The 8 crystals of space group R3m that contain carbon in the table are listed with their mean nearest-neighbour distance, density and formation energy. These were obtained from calculations with PBEsol in VASP.

\begin{tabular}{lrrr}
\hline
crystal & mean nearest-neighbour distance (Å) & density (g/cm³) & formation energy (eV/atom) \\
\hline
Ti4TaC2N3 & 2.1267 & 7.426 & -1.450 \\
Ti4NbC2N3 & 2.1250 & 5.942 & -1.449 \\
Ti4VC2N3 & 2.0932 & 5.487 & -1.434 \\
TiNbCN & 2.1462 & 6.782 & -1.225 \\
GdB3C3 & 1.6649 & 5.485 & -0.119 \\
GeSn2C2 & 2.1465 & 6.536 & 0.567 \\
Ge3C & 2.1319 & 5.501 & 0.570 \\
Ge2SnPb5C2 & 2.5475 & 8.858 & 0.833 \\
\hline
\end{tabular}

A higher density generally goes with a larger mean nearest-neighbour distance. Ti4TaC2N3 and GeSn2C2 run against this tendency. Ti4TaC2N3 has the higher density, 7.426 g/cm³ against 6.536 g/cm³, but its mean nearest-neighbour distance, 2.1267 Å, is smaller than the 2.1465 Å of GeSn2C2.

In the table, Ge2SnPb5C2 has the largest mean nearest-neighbour distance, at 2.5475 Å, and GdB3C3 has the smallest mean nearest-neighbour distance, at 1.6649 Å. For GdB3C3, the density is 5.485 g/cm³ and the mean nearest-neighbour distance is 1.6649 Å. For Ge3C, these are 5.501 g/cm³ and 2.1319 Å. The density is nearly the same, the mean nearest-neighbour distance clearly is not.